# Defect formation energy, maximum shift of a host atom and outward shift of the neighbours of point defects in crystals that contain oxygen

The table holds 8 point defects in crystals that contain oxygen with their defect formation energy, maximum shift of a host atom and outward shift of the neighbours, all calculated with r2SCAN using the unnamed code.

```
crystal    crystal structure                                      defect  defect formation energy (eV)  max. shift of a host atom (Å)  mean outward shift of neighbours (Å)
K2RuMoO6              P4/mmm                 K vacancy, cell of 29 atoms                         3.453                            0.0                                  0.00
Na3ClO                 Pm-3m                Cl vacancy, cell of 39 atoms                         4.941                            0.0                                  0.04
LuVO4               I4_1/amd                 V vacancy, cell of 35 atoms                        17.362                            0.1                                  0.04
KTaO3       cubic perovskite                 O vacancy, cell of 39 atoms                         6.565                            0.1                                  0.07
Ba2ZrTiO6              Fm-3m                Zr vacancy, cell of 39 atoms                        16.540                            0.1                                  0.12
In2O3                   Pbca  In vacancy (site 1 of 2), cell of 39 atoms                         4.911                            0.4                                  0.19
ZnO                 wurtzite                Zn vacancy, cell of 35 atoms                         6.075                            0.2                                  0.19
MgZnO2                  Cmmm                Mg vacancy, cell of 31 atoms                         8.796                            0.3                                  0.22
```

I get the smallest outward shift of the neighbours for the K vacancy in K2RuMoO6 (0.00 Å) and the largest outward shift of the neighbours for the Mg vacancy in MgZnO2 (0.22 Å). The maximum shift of a host atom and the outward shift of the neighbours tend to rise together in this table, although a few rows break the pattern. The In vacancy in In2O3 and the Mg vacancy in MgZnO2 do not fit the trend: maximum shift of a host atom 0.4 Å against 0.3 Å, yet outward shift of the neighbours 0.19 Å against 0.22 Å, so the outward shift of the neighbours of the In vacancy in In2O3 is smaller.